The table holds 8 crystals of four elements with their elastic constant C44, longitudinal speed of sound and maximum zone-centre phonon frequency without LO shift, all calculated with MACE-MPA-0 using MACE.

| crystal | C44 (GPa) | longitudinal speed of sound (km/s) | max. phonon at Γ, no LO shift (cm⁻¹) |
|---|---|---|---|
| NaLuBiI (P4/mmm) | 13.1 | 2.925 | 163.79 |
| InCu2Au2Sb (I4mm) | 18.6 | 3.113 | 156.56 |
| Mn2Hg2SeS3 (R3m) | 9.5 | 3.243 | 281.13 |
| CuAgPtIr (P3m1) | 40.6 | 4.041 | 193.76 |
| BaSr2Ta3O9 (P4/mmm) | 51.2 | 5.777 | 572.94 |
| ScAl3Cd2O8 (R-3m) | 54.6 | 7.016 | 696.28 |
| TiMoCN (R3m) | 97.9 | 7.402 | 543.34 |
| YSc2Al2N5 (R-3m) | 121.1 | 8.924 | 667.90 |

As a rough rule, a higher maximum zone-centre phonon frequency without LO shift comes with a higher longitudinal speed of sound in these crystals. One exception is NaLuBiI: its maximum zone-centre phonon frequency without LO shift is higher than that of InCu2Au2Sb (163.79 cm⁻¹ against 156.56 cm⁻¹), yet its longitudinal speed of sound is lower (2.925 km/s against 3.113 km/s). The maximum zone-centre phonon frequency without LO shift runs from 156.56 cm⁻¹ for InCu2Au2Sb up to 696.28 cm⁻¹ for ScAl3Cd2O8.